This table holds calculated work function, density of states near the Fermi level, mean nearest-neighbour distance and surface energy for 11 films that contain titanium. The calculations used PBEsol as implemented in Quantum ESPRESSO.

| crystal | crystal structure | film | work function (eV) | DOS within 0.2 eV of the Fermi level (states/eV per atom) | mean nearest-neighbour distance (Å) | surface energy (J/m²) |
|---|---|---|---|---|---|---|
| TiW4(010) | Fmmm | 6.7 Å | 4.896 | 1.1 | 2.6812 | 3.359 |
| TiRuO4(100) | P-42_1m | 4.6 Å | 6.185 | 1.1 | 1.8282 | 1.378 |
| TiNbCu2(110) | P4mm | 6.6 Å | 4.473 | 1.1 | 2.5273 | 2.194 |
| TiB(001) | Pnma | 4.5 Å | 3.904 | 1.0 | 1.9588 | 3.326 |
| HfTiN(100) | Pmn2_1 | 4.7 Å | 3.561 | 1.0 | 2.0107 | 2.650 |
| TiSe(10-10) | NiAs type | 11.6 Å | 3.949 | 0.9 | 2.5109 | 1.077 |
| TiS(10-10) | NiAs type | 11.1 Å | 4.019 | 0.8 | 2.3948 | 1.313 |
| TiSi(010) | Cmmm | 16.4 Å | 3.661 | 0.6 | 2.6234 | 1.397 |
| TiNbN2(11-20) | P-6m2 | 7.3 Å | 4.022 | 0.5 | 2.0570 | 2.871 |
| TiN(110) | rock salt | 4.5 Å | 3.298 | 0.5 | 2.0422 | 3.154 |
| HfTi2CN2(110) | I4/mmm | 4.4 Å | 2.799 | 0.5 | 2.0800 | 1.630 |

The surface energy and the mean nearest-neighbour distance show no consistent connection here. Similar surface energy, different mean nearest-neighbour distance: TiW4(010) with 3.359 J/m² and 2.6812 Å, TiB(001) with 3.326 J/m² and 1.9588 Å.